Calculations with r2SCAN in VASP supplied the volume per atom and density for the 12 crystals that contain sulfur listed here. Mean atomic masses follow from the chemical formulas and are therefore not computed quantities.

```
crystal     structure  volume per atom (Å³)  mean atomic mass (u)  density (g/cm³)
Mg2SO          P4/mmm                 13.75                 24.17             2.92
K2S      antifluorite                 33.96                 36.75             1.80
Ca3S       Cu3Au type                 30.51                 38.07             2.07
AsS2      cubic Laves                 17.93                 46.35             4.29
SbS4            I-42m                 23.67                 50.00             3.51
GaS          P6_3/mmc                 22.43                 50.89             3.77
As2S           P4/nmm                 21.07                 60.63             4.78
MoS       zinc blende                 20.39                 64.00             5.21
Zr3S2             R32                 20.23                 67.56             5.54
Sb2S3            Pnma                 25.79                 67.94             4.38
NaTlS2          P-4m2                 27.96                 72.87             4.33
PtS2               Cm                 20.33                 86.40             7.06
```

As a rule, though not without exceptions, the density rises with the mean atomic mass. One departure from the rule concerns NaTlS2 and MoS. Although NaTlS2 has the higher mean atomic mass (72.87 u, compared with 64.00 u), its density of 4.33 g/cm³ is lower than the 5.21 g/cm³ of MoS. With a volume per atom of 27.96 Å³, against 20.39 Å³ for MoS, the atoms of NaTlS2 are spread out enough to make it the less dense of the two, even though they are heavier. The spread in density is bounded by K2S, at 1.80 g/cm³, and PtS2, at 7.06 g/cm³.